Data brief on films that contain oxygen: band gap and electron affinity

Below are the band gap and electron affinity of 8 films that contain oxygen, each calculated with PBE+D3(BJ) using VASP 6.6.1. The crystal structures were relaxed beforehand with PBE.

```
crystal        crystal structure    film  band gap (eV)  electron affinity (eV)
SnSiO4(110)             I4_1/amd   9.3 Å            1.7                   6.136
Ge2N2O(110)                 Imm2  11.8 Å            1.7                   5.131
Ga2O3(0001)                 R-3c   6.8 Å            2.9                   4.229
InCu3O2(0001)               R-3m  13.1 Å            0.4                   3.945
LiAlO2(001)             P4_12_12   7.9 Å            3.8                   2.522
AlBiO3(11-20)                R3c   8.1 Å            2.8                   2.431
RbLuSO(11-20)                R3m   3.7 Å            2.8                   2.003
CsNa2BO3(100)               Pmmn   5.9 Å            1.6                   1.123
```

I find no clear link between the electron affinity and the band gap for these crystals.